Computed values of density, volume per atom and band gap for crystals of space group Amm2 that contain sulfur

The following table contains density, volume per atom and band gap for 12 crystals of space group Amm2 that contain sulfur. The values were calculated with Quantum ESPRESSO at the PBEsol level. Unlike the other values, the mean atomic mass follows from the chemical formula.

| crystal | density (g/cm³) | volume per atom (Å³) | band gap (eV) | mean atomic mass (u) |
|---|---|---|---|---|
| NaTaS3 | 4.53 | 22.026 | 0.00 | 60.02 |
| LiTaS3 | 4.19 | 22.528 | 0.26 | 56.81 |
| Ta3VS10 | 4.00 | 27.088 | 0.32 | 65.31 |
| Cd2Hg2TeSeS2 | 6.60 | 28.209 | 0.00 | 112.09 |
| Zn2Cd2TeSeS2 | 5.24 | 24.804 | 0.55 | 78.28 |
| LiNbS3 | 2.87 | 22.713 | 0.21 | 39.21 |
| Ti2SO3 | 4.03 | 12.087 | 0.00 | 29.30 |
| Cd2Pb2TeSeS2 | 6.16 | 30.682 | 0.64 | 113.74 |
| Hg4Te2SeS | 7.87 | 30.835 | 0.00 | 146.07 |
| Ta2SN | 12.34 | 13.720 | 0.00 | 101.99 |
| Al8SiCS2N4 | 2.84 | 13.762 | 0.00 | 23.51 |
| ZnCd3TeSe2S | 5.50 | 27.201 | 0.00 | 90.03 |

Of all entries, the density is highest for Ta2SN (12.34 g/cm³) and lowest for Al8SiCS2N4 (2.84 g/cm³). The mean atomic mass is mostly higher where the density is higher. An exception is formed by LiTaS3 and Ta3VS10: the density of LiTaS3 (4.19 g/cm³) is higher than that of Ta3VS10 (4.00 g/cm³), yet its mean atomic mass (56.81 u) is lower than that of Ta3VS10 (65.31 u). That Ta3VS10 is less dense than LiTaS3 in spite of its heavier atoms is due to the space those atoms occupy. The volume per atom is 27.088 Å³, compared with 22.528 Å³ for LiTaS3, and since density is the mean atomic mass divided by the volume per atom, this is sufficient to make Ta3VS10 the less dense crystal. The tendency is likewise not followed by Ta2SN and Cd2Pb2TeSeS2. The higher density is found for Ta2SN (12.34 g/cm³, compared with 6.16 g/cm³ for Cd2Pb2TeSeS2), while the mean atomic mass of Ta2SN, 101.99 u, is lower than that of Cd2Pb2TeSeS2, 113.74 u. Cd2Pb2TeSeS2 is the less dense of the two, although its atoms are heavier. This is explained by the room they take up: the volume per atom is 30.682 Å³ for Cd2Pb2TeSeS2 against 13.720 Å³ for Ta2SN. Since density is the mean atomic mass divided by the volume per atom, the larger volume outweighs the heavier atoms.

A calculation with PBEsol usually yields band gaps that are smaller than measured.